### Crystals that contain germanium: minimum direct gaps

For 11 crystals that contain germanium, the minimum direct gaps were calculated with LDA in Quantum ESPRESSO, and the results are collected in the table. The geometries come from an earlier relaxation with PBEsol. The mean atomic mass requires no calculation beyond the formula, so it is not a computed result.

```
crystal	mean atomic mass (u)	minimum direct gap (eV)
GeC2O6 (C222)	21.4	4.281
Si5GeN8 (R-3m)	23.2	2.315
Si2GeO6 (C222)	25.0	4.551
Si2GeN4 (Imma)	26.4	1.779
SiGeO4 (P-42_1m)	27.5	2.967
Ti2GeO6 (C222)	29.4	3.725
Ge2SiN4 (Cc)	32.8	2.724
Zr2SiGeO8 (Cmm2)	34.3	2.451
SiGe (Pmma)	50.4	0.487
Sr2Ge (Pnma)	82.6	0.269
Au2GeS3 (Cc)	93.8	0.307
```

The minimum direct gap and the mean atomic mass broadly move in opposite directions: where the minimum direct gap is larger, the mean atomic mass is mostly lower. One counterexample is Ti2GeO6, whose minimum direct gap of 3.725 eV is larger than that of Si5GeN8 (2.315 eV), although its mean atomic mass, 29.4 u, is higher than the 23.2 u of Si5GeN8.